For 10 crystals of four elements, the densities of states near the Fermi level were calculated with r2SCAN, using the unnamed code, and are collected in the table below. Note on the mass column: these values follow from the formulas and are not calculated results.

| crystal | mean atomic mass (u) | DOS within 0.2 eV of the Fermi level (states/eV per atom) |
|---|---|---|
| Sr2NbPbO6 (I4/m) | 57.1 | 0.199 |
| HfTiMo2C4 (C2/m) | 58.3 | 0.313 |
| In2CuAu2Sb (R3m) | 134.8 | 0.347 |
| PdRu3Si3Ge (Pm) | 70.8 | 0.444 |
| AlIrWMo (Pmmm) | 124.7 | 0.450 |
| Hf2Co4Si3Ge (Amm2) | 75.0 | 0.454 |
| HfNbW2N4 (P3m1) | 86.9 | 0.455 |
| ZrNbRuC (P-6m2) | 74.3 | 0.600 |
| HfCoNiSi2 (C2/m) | 70.5 | 0.619 |
| Ti3CoPd2Ge3 (Amm2) | 70.4 | 0.702 |

No crystal in the table has a density of states near the Fermi level above that of Ti3CoPd2Ge3, which is 0.702 states/eV per atom, and none has one below that of Sr2NbPbO6, which is 0.199 states/eV per atom. No clear connection between the mean atomic mass and the density of states near the Fermi level can be read from this table.